Crystals that contain molybdenum, densities of states near the Fermi level

The following 17 crystals that contain molybdenum are listed with their densities of states near the Fermi level, as calculated in Quantum ESPRESSO 7.5 with PBE. All crystal structures come from a prior relaxation with PBEsol. Mean atomic masses are taken from the formulas, not from the calculations. Synthesizability is not addressed here. Some of the crystals are known only on paper.

| crystal | mean atomic mass (u) | DOS within 0.2 eV of the Fermi level (states/eV per atom) |
|---|---|---|
| Ta2MoCN2 (P-6m2) | 83 | 0.32 |
| Zr3MoC4 (C2/m) | 52 | 0.35 |
| HfMoCN (P3m1) | 75 | 0.36 |
| Ru2MoCN2 (P3m1) | 56 | 0.37 |
| TaNbMoP3 (P3m1) | 77 | 0.38 |
| MoSiC2 (R3m) | 37 | 0.39 |
| ZrMoSi3Ge (Amm2) | 57 | 0.40 |
| ZrMoN2 (P-6m2) | 54 | 0.41 |
| TaWMoP3 (P3m1) | 92 | 0.45 |
| W2Mo (CdI2 type) | 155 | 0.49 |
| ZrTiMoN3 (I4mm) | 46 | 0.50 |
| Fe2MoB4 (Immm) | 36 | 0.53 |
| NiMo3 (Cu3Au type) | 87 | 0.81 |
| Ru2Mo (CdI2 type) | 99 | 0.98 |
| TiCo3Ru3Mo (P-4m2) | 78 | 1.02 |
| TiCu2Mo (P4mm) | 68 | 1.03 |
| NiMo (P4/mmm) | 77 | 1.10 |

- The highest density of states near the Fermi level belongs to NiMo, at 1.10 states/eV per atom. The lowest belongs to Ta2MoCN2, at 0.32 states/eV per atom.
- For these crystals, density of states near the Fermi level and mean atomic mass are not related in any evident way.
- The mean density of states near the Fermi level is 0.85 states/eV per atom among the 3 crystals that contain titanium and 0.52 states/eV per atom among the others.